For 11 films that contain arsenic, the minimum direct gap and ionisation energy were calculated with PBEsol. The calculations were done in GPAW 26.7.0. The table shows the results.

```json
[
  {"crystal": "In4AsP3(010)", "crystal structure": "Cm", "film": "4.2 Å", "minimum direct gap (eV)": 1.9, "ionisation energy (eV)": 5.521},
  {"crystal": "Al2AsP(11-20)", "crystal structure": "R3m", "film": "11.8 Å", "minimum direct gap (eV)": 1.4, "ionisation energy (eV)": 5.508},
  {"crystal": "Al3As2P(010)", "crystal structure": "Imm2", "film": "11.9 Å", "minimum direct gap (eV)": 1.5, "ionisation energy (eV)": 5.448},
  {"crystal": "Al2In2BAs5(010)", "crystal structure": "Cm", "film": "4.0 Å", "minimum direct gap (eV)": 1.6, "ionisation energy (eV)": 5.432},
  {"crystal": "AlInAs2(11-20)", "crystal structure": "P3m1", "film": "8.3 Å", "minimum direct gap (eV)": 1.5, "ionisation energy (eV)": 5.308},
  {"crystal": "Al2In3SbAs4(010)", "crystal structure": "Cm", "film": "4.3 Å", "minimum direct gap (eV)": 1.6, "ionisation energy (eV)": 5.242},
  {"crystal": "Al6SbAsP4(010)", "crystal structure": "Cm", "film": "11.9 Å", "minimum direct gap (eV)": 1.1, "ionisation energy (eV)": 5.106},
  {"crystal": "AlBAs2(11-20)", "crystal structure": "R3m", "film": "9.2 Å", "minimum direct gap (eV)": 0.8, "ionisation energy (eV)": 4.929},
  {"crystal": "AlIn2Sb2As(11-20)", "crystal structure": "P3m1", "film": "8.9 Å", "minimum direct gap (eV)": 0.9, "ionisation energy (eV)": 4.842},
  {"crystal": "SrZnCdAs2(11-20)", "crystal structure": "P3m1", "film": "4.3 Å", "minimum direct gap (eV)": 1.1, "ionisation energy (eV)": 4.345},
  {"crystal": "RbYCdAs2(010)", "crystal structure": "Cmc2_1", "film": "7.5 Å", "minimum direct gap (eV)": 0.5, "ionisation energy (eV)": 3.426}
]
```

Of all crystals in the table, In4AsP3(010) has the highest ionisation energy, at 5.521 eV. RbYCdAs2(010) has the lowest ionisation energy, at 3.426 eV. The columns for ionisation energy and minimum direct gap show a trend. The minimum direct gap mostly increases as the ionisation energy increases. Comparing Al2AsP(11-20) and Al2In3SbAs4(010) shows an exception. The ionisation energy is higher for Al2AsP(11-20) (5.508 eV) than for Al2In3SbAs4(010) (5.242 eV). The minimum direct gap, however, is smaller for Al2AsP(11-20) (1.4 eV) than for Al2In3SbAs4(010) (1.6 eV). The mean ionisation energy differs between two groups. It is 5.227 eV for the 8 crystals that contain aluminium. It is 4.431 eV for the others.